Values of Grüneisen parameter and transverse speed of sound in crystals of space group P4/mmm that contain gold

Calculations with PET-OMAD-S in UPET supplied the Grüneisen parameter and transverse speed of sound of the 6 crystals of space group P4/mmm that contain gold shown in the table.

| crystal | Grüneisen parameter at 300 K | transverse speed of sound (km/s) |
|---|---|---|
| Mg2AuRh | 2.04 | 1.95 |
| Mg2AgAu | 2.19 | 1.90 |
| ZnNiAu2 | 2.30 | 1.82 |
| AuPd | 2.56 | 1.51 |
| CuAu | 2.77 | 1.63 |
| AuPt | 2.88 | 1.29 |

A larger Grüneisen parameter tends to go with a lower transverse speed of sound, although not in every case. Take CuAu and AuPd. The Grüneisen parameter of CuAu is larger, 2.77 against 2.56, but its transverse speed of sound, 1.63 km/s, is higher than that of AuPd, 1.51 km/s. Of all entries, the highest transverse speed of sound belongs to Mg2AuRh (1.95 km/s) and the lowest transverse speed of sound to AuPt (1.29 km/s).